Below are the density, mean nearest-neighbour distance and formation energy of 16 crystals that contain arsenic. They were calculated, not measured. The method was LDA, and the program was SIESTA. The mean atomic mass was taken from the formula. The calculations do not affect it.

```json
[
  {"crystal": "AlIn2Sb2As", "structure": "I-4m2", "mean atomic mass (u)": 96, "density (g/cm³)": 5.28, "mean nearest-neighbour distance (Å)": 2.6547, "formation energy (eV/atom)": -0.15},
  {"crystal": "Ga4InAs2N3", "structure": "R3m", "mean atomic mass (u)": 59, "density (g/cm³)": 6.02, "mean nearest-neighbour distance (Å)": 2.0534, "formation energy (eV/atom)": -0.32},
  {"crystal": "Cd2Sn2AsP3", "structure": "C2", "mean atomic mass (u)": 79, "density (g/cm³)": 5.16, "mean nearest-neighbour distance (Å)": 2.5308, "formation energy (eV/atom)": -0.06},
  {"crystal": "Ga2In3AsN4", "structure": "Imm2", "mean atomic mass (u)": 61, "density (g/cm³)": 6.59, "mean nearest-neighbour distance (Å)": 2.1138, "formation energy (eV/atom)": -0.37},
  {"crystal": "In4As3P", "structure": "R3m", "mean atomic mass (u)": 89, "density (g/cm³)": 5.46, "mean nearest-neighbour distance (Å)": 2.5910, "formation energy (eV/atom)": -0.22},
  {"crystal": "As8Te9", "structure": "R-3m", "mean atomic mass (u)": 103, "density (g/cm³)": 6.49, "mean nearest-neighbour distance (Å)": 2.8419, "formation energy (eV/atom)": -0.01},
  {"crystal": "GaInAsP", "structure": "R3m", "mean atomic mass (u)": 73, "density (g/cm³)": 5.07, "mean nearest-neighbour distance (Å)": 2.4202, "formation energy (eV/atom)": -0.23},
  {"crystal": "TaPtAs2Cl2", "structure": "Pm", "mean atomic mass (u)": 99, "density (g/cm³)": 8.27, "mean nearest-neighbour distance (Å)": 2.4810, "formation energy (eV/atom)": -0.58},
  {"crystal": "Al3Sb2As", "structure": "Cmcm", "mean atomic mass (u)": 67, "density (g/cm³)": 5.22, "mean nearest-neighbour distance (Å)": 2.6854, "formation energy (eV/atom)": -0.10},
  {"crystal": "Mg4As2S", "structure": "P3m1", "mean atomic mass (u)": 40, "density (g/cm³)": 2.50, "mean nearest-neighbour distance (Å)": 2.4609, "formation energy (eV/atom)": -0.60},
  {"crystal": "Ga7As5N2", "structure": "R3m", "mean atomic mass (u)": 64, "density (g/cm³)": 5.53, "mean nearest-neighbour distance (Å)": 2.2278, "formation energy (eV/atom)": -0.24},
  {"crystal": "In2AsP", "structure": "P4/mmm", "mean atomic mass (u)": 84, "density (g/cm³)": 6.51, "mean nearest-neighbour distance (Å)": 2.7734, "formation energy (eV/atom)": -0.05},
  {"crystal": "RhAsSe3", "structure": "C2/m", "mean atomic mass (u)": 83, "density (g/cm³)": 6.26, "mean nearest-neighbour distance (Å)": 2.4796, "formation energy (eV/atom)": -0.26},
  {"crystal": "Ga3As2N", "structure": "Cm", "mean atomic mass (u)": 62, "density (g/cm³)": 5.70, "mean nearest-neighbour distance (Å)": 2.1526, "formation energy (eV/atom)": -0.30},
  {"crystal": "Ga3In2As5", "structure": "C2", "mean atomic mass (u)": 81, "density (g/cm³)": 5.52, "mean nearest-neighbour distance (Å)": 2.4817, "formation energy (eV/atom)": -0.28},
  {"crystal": "HfGeSn2As4", "structure": "Cm", "mean atomic mass (u)": 99, "density (g/cm³)": 6.00, "mean nearest-neighbour distance (Å)": 2.5037, "formation energy (eV/atom)": 0.05}
]
```

The highest formation energy in the table belongs to HfGeSn2As4, with 0.05 eV/atom. The lowest belongs to Mg4As2S, with -0.60 eV/atom. Crystals with a higher formation energy mostly have a larger mean nearest-neighbour distance as well. Ga7As5N2 and TaPtAs2Cl2 go against this tendency. Ga7As5N2 has the higher formation energy, -0.24 eV/atom against -0.58 eV/atom. Yet its mean nearest-neighbour distance is smaller, 2.2278 Å against 2.4810 Å. Not every crystal listed has necessarily been made. Some exist only on paper. Calculations of this kind cannot decide the question.